**Band gaps of crystals that contain germanium**

The table lists the band gaps of 13 crystals that contain germanium, calculated with G0W0@PBE in VASP. The crystal structures were relaxed beforehand with r2SCAN. Mean atomic mass comes from the formula alone, not from the calculations.

```
crystal             band gap (eV)  mean atomic mass (u)
Si10GeSn (Pm)                 0.7                 39.35
Ti2NiPtGe2 (P-4m2)            0.6                 82.46
HfGeO4 (P6_3mc)               6.9                 52.52
SiGe (wurtzite)               0.9                 50.36
Si3Ge (P3m1)                  0.9                 39.22
Si7Ge (I-42m)                 1.0                 33.65
HfGe (zinc blende)            0.4                125.56
ZrGeO4 (P2_1)                 5.0                 37.98
TiGe3O8 (P2/m)                3.2                 32.81
TiGeO4 (F-43m)                6.9                 30.75
Si3Ge5 (Cm)                   0.7                 55.93
GeCO4 (F-43m)                 6.8                 24.77
CdGe2SnO7 (C2)                3.7                 44.40
```

The 6 crystals that contain oxygen have a mean band gap of 5.4 eV, the others one of 0.7 eV. The tendency is clear but not strict: a larger band gap usually means a lower mean atomic mass. The tendency fails for HfGeO4 and Si7Ge. Although HfGeO4 has the larger band gap (6.9 eV against 1.0 eV), its mean atomic mass is higher (52.52 u against 33.65 u).